## Young's modulus and birefringence for a set of crystals of space group P-4m2

Below are the Young's modulus and birefringence of 7 crystals of space group P-4m2. All values come from PBE calculations run in VASP 6.6.1.

```
crystal   Young's modulus (GPa)  birefringence, extraordinary less ordinary index
RbMgScN2                     49                                           -0.3513
GaAlN2                      276                                           -0.0066
K3NaTe2                      14                                           -0.0026
Mg2SeS                       48                                            0.0024
AlBN2                       433                                            0.0046
Mg4Te3S                      36                                            0.0174
ZnBeS2                      115                                            0.0274
```

The birefringence is highest for ZnBeS2 (0.0274) and lowest for RbMgScN2 (-0.3513). The birefringence does not follow the Young's modulus in any obvious way here. Among the 3 crystals that contain nitrogen, the mean birefringence comes to -0.1178. The other crystals reach a mean of 0.0112.